### Calculated refractive index, birefringence and minimum direct gap, crystals of two elements

The table lists the refractive index, birefringence and minimum direct gap of 12 crystals of two elements. All values were calculated with PBEsol in the unnamed code.

| crystal | structure | long-wavelength refractive index | birefringence, extraordinary less ordinary index | minimum direct gap (eV) |
|---|---|---|---|---|
| MgSe | NiAs type | 2.6 | 0.0002 | 2.354 |
| Hf3N4 | I-43d | 2.6 | 0.0000 | 1.851 |
| ZnS | wurtzite | 2.5 | 0.0258 | 2.156 |
| CaTe | P6_3/mmc | 2.3 | 0.2757 | 2.341 |
| Si3N4 | I-43d | 2.2 | 0.0000 | 4.138 |
| AlN | zinc blende | 2.2 | 0.0000 | 4.059 |
| ThO2 | rutile | 2.1 | 0.1244 | 4.207 |
| TiO2 | P6_222 | 1.9 | 0.0355 | 3.515 |
| LiBr | rock salt | 1.9 | 0.0000 | 4.986 |
| SrO2 | I4/mmm | 1.8 | 0.0664 | 2.752 |
| Al2O3 | R-3c | 1.8 | -0.0108 | 6.030 |
| SiO2 | P3_121 | 1.6 | 0.0104 | 6.015 |

The largest minimum direct gap in the table belonged to Al2O3 (6.030 eV), the smallest to Hf3N4 (1.851 eV). A higher refractive index tended to go with a smaller minimum direct gap in this table. An example that did not follow was ThO2 against SrO2. The refractive index was 2.1 for ThO2 and 1.8 for SrO2, yet the minimum direct gap of ThO2 (4.207 eV) was larger than that of SrO2 (2.752 eV). Si3N4 compared with TiO2 is an exception too. Although the refractive index of Si3N4 is higher (2.2 against 1.9), its minimum direct gap is larger: 4.138 eV against 3.515 eV.